# Density of states near the Fermi level, distance to the site's neighbours and change in volume per atom of point defects in crystals that contain barium

The table holds calculated density of states near the Fermi level, distance to the site's neighbours and change in volume per atom of 11 point defects in crystals that contain barium. Method: PBEsol. Program: unnamed code.

<table>
<tr><th>crystal</th><th>crystal structure</th><th>defect</th><th>DOS within 0.4 eV of the Fermi level (states/eV per atom)</th><th>mean distance to neighbours (Å)</th><th>change in volume (%)</th></tr>
<tr><td>BaN2</td><td>C2/c</td><td>Se-doped, cell of 24 atoms</td><td>0.5</td><td>1.81</td><td>4.904</td></tr>
<tr><td>Ba3LaAs2</td><td>Immm</td><td>Cd-doped, cell of 30 atoms</td><td>0.9</td><td>3.51</td><td>2.149</td></tr>
<tr><td>BaGa2</td><td>P4/nmm</td><td>Cd-doped, cell of 24 atoms</td><td>0.4</td><td>2.81</td><td>1.132</td></tr>
<tr><td>Ba3Al3Ga2</td><td>P6_3/mmc</td><td>Li-doped, cell of 32 atoms</td><td>0.5</td><td>2.71</td><td>0.819</td></tr>
<tr><td>BaRuO3</td><td>P6_3/mmc</td><td>F-doped, cell of 30 atoms</td><td>0.6</td><td>2.17</td><td>0.406</td></tr>
<tr><td>BaHfZn2</td><td>P4/mmm</td><td>Zr-doped, cell of 32 atoms</td><td>0.6</td><td>2.83</td><td>0.292</td></tr>
<tr><td>Ba2RuSnO6</td><td>P4/mmm</td><td>Sb-doped, cell of 40 atoms</td><td>0.4</td><td>1.98</td><td>0.115</td></tr>
<tr><td>BaAg2Ge2</td><td>I4/mmm</td><td>10% Ga</td><td>0.4</td><td>2.63</td><td>0.113</td></tr>
<tr><td>Ba3TiTa2O9</td><td>P-3m1</td><td>N-doped, cell of 45 atoms</td><td>0.2</td><td>1.98</td><td>0.062</td></tr>
<tr><td>BaMgAgGe2</td><td>I-4m2</td><td>As-doped, cell of 25 atoms</td><td>0.3</td><td>2.74</td><td>0.045</td></tr>
<tr><td>Ba7Ga4As9</td><td>Pmmn</td><td>Sr-doped, cell of 40 atoms</td><td>0.1</td><td>3.22</td><td>−0.735</td></tr>
</table>

Se-doped BaN2 has the largest change in volume per atom in the table, 4.904 %. The smallest change in volume per atom belongs to Sr-doped Ba7Ga4As9, with −0.735 %. A higher density of states near the Fermi level mostly goes with a larger change in volume per atom. Zr-doped BaHfZn2 does not follow this. Its density of states near the Fermi level is higher than that of Cd-doped BaGa2, 0.6 states/eV per atom against 0.4 states/eV per atom. Yet its change in volume per atom is smaller: 0.292 % against 1.132 %.